Calculated volume per atom and density of crystals that contain hafnium

This table gives calculated values of volume per atom and density for 13 crystals that contain hafnium. The calculations were done with PET-OMAD-S in UPET. Unlike the other columns, the mean atomic mass is simply worked out from the formula of each crystal.

| crystal | mean atomic mass (u) | volume per atom (Å³) | density (g/cm³) |
|---|---|---|---|
| HfOsSi (P-62m) | 132 | 15.40 | 14.26 |
| Hf2NiRu (P4/mmm) | 129 | 16.11 | 13.31 |
| Hf3Nb5C2N6 (Amm2) | 69 | 11.03 | 10.43 |
| Hf3TiO8 (P-4m2) | 59 | 10.57 | 9.31 |
| ZrHfPb2O6 (R3m) | 78 | 14.32 | 9.05 |
| Zr4HfN5 (Immm) | 61 | 11.69 | 8.71 |
| HfSn3O8 (Pmmm) | 55 | 10.87 | 8.43 |
| HfSnO4 (P2_1/c) | 60 | 12.30 | 8.13 |
| La2Hf2O7 (Fd-3m) | 68 | 14.16 | 7.96 |
| HfTi3N4 (Pm-3m) | 47 | 9.90 | 7.93 |
| ZrHfNb2O8 (P2/m) | 49 | 10.39 | 7.77 |
| ZrHfGe2O8 (P422) | 45 | 10.17 | 7.39 |
| HfTi3Si6Ge2 (P2) | 53 | 14.75 | 5.97 |

As a rule, crystals with a higher mean atomic mass also have a larger volume per atom, though there are exceptions. Compare Hf3Nb5C2N6 with HfTi3Si6Ge2. Although Hf3Nb5C2N6 has the higher mean atomic mass of the two (69 u and 53 u), its volume per atom of 11.03 Å³ is smaller than the 14.75 Å³ of HfTi3Si6Ge2. The mean atomic mass of Hf3Nb5C2N6 is 69 u, very close to the 68 u of La2Hf2O7. Their volume per atom, on the other hand, is quite different, at 11.03 Å³ and 14.16 Å³.